For 12 crystals of space group P6/mmm, the formation energy, elastic constant C33 and elastic constant C13 given below were obtained from PET-MAD-S 1.6 calculations carried out in UPET 0.3.1. Of the quantities in the table, the mean atomic mass alone is fixed by the formula and is not a calculated result.

```
crystal   formation energy (eV/atom)  C33 (GPa)  C13 (GPa)  mean atomic mass (u)
Cu3W4                           0.32        490        100                 132.3
HfB2                           −1.08        414         93                  66.7
Nb4Cu3                          0.03        316        108                  80.3
Ta4Cu3                          0.02        313         84                 130.6
HfAl2                          −0.44        216         67                  77.5
LaAg3B2                         0.40        140         91                  80.7
CaZn3Cu2                       −0.27        135         63                  60.6
CaAl2                          −0.28         43         32                  31.3
SrSn2                          −0.48         43         17                 108.3
BaBi2                          −0.72         34         10                 185.1
LiZnC12                        −0.01         29        −11                  15.5
InTlSb4                         0.12         25         12                 134.4
```

Elastic constant C33 and elastic constant C13 are positively correlated in this set: crystals whose elastic constant C33 is higher mostly have a higher elastic constant C13. Compared with Nb4Cu3, Cu3W4 combines a higher elastic constant C33 (490 GPa versus 316 GPa) with a lower elastic constant C13 (100 GPa versus 108 GPa), contrary to the tendency stated above.